### Mean nearest-neighbour distance, surface energy and work function of films that contain nickel: calculated values

For 11 films that contain nickel I computed the mean nearest-neighbour distance, surface energy and work function with r2SCAN+rVV10 in the unnamed code. The table gives the results.

\begin{tabular}{lrrrrr}
\hline
crystal & crystal structure & film & mean nearest-neighbour distance (Å) & surface energy (J/m²) & work function (eV) \\
\hline
AlNi(10-10) & R-3m & 5.5 Å & 2.39 & 2.05 & 4.46 \\
NiGe(100) & Pnma & 10.6 Å & 2.34 & 2.24 & 4.82 \\
Ni2Cu7(10-10) & P-31m & 3.7 Å & 2.39 & 2.32 & 4.44 \\
Ni3Si(311) & Cu3Au type & 7.3 Å & 2.32 & 2.87 & 4.76 \\
CoNi2Si6(100) & Immm & 5.7 Å & 2.29 & 1.94 & 5.05 \\
NiIrSn4(101) & P4/mmm & 7.2 Å & 2.67 & 0.92 & 4.37 \\
NiPtSi2(010) & Pmc2\_1 & 11.6 Å & 2.31 & 2.50 & 4.77 \\
NiSb2(010) & Pnnm & 12.5 Å & 2.50 & 1.07 & 4.71 \\
HfNi3(0001) & R-3m & 6.3 Å & 2.55 & 2.70 & 4.73 \\
La2Ni2Sn(100) & P4/mbm & 7.5 Å & 2.58 & 1.32 & 2.56 \\
NiRuGe2(100) & P2\_1 & 14.3 Å & 2.41 & 1.85 & 4.51 \\
\hline
\end{tabular}

NiIrSn4(101) has the largest mean nearest-neighbour distance in the table (2.67 Å), and CoNi2Si6(100) has the smallest mean nearest-neighbour distance (2.29 Å). In general, where the work function is larger, the mean nearest-neighbour distance tends to be smaller. An exception to this tendency: HfNi3(0001) has a work function of 4.73 eV, above the 4.44 eV of Ni2Cu7(10-10), but its mean nearest-neighbour distance (2.55 Å) is larger than that of Ni2Cu7(10-10) (2.39 Å).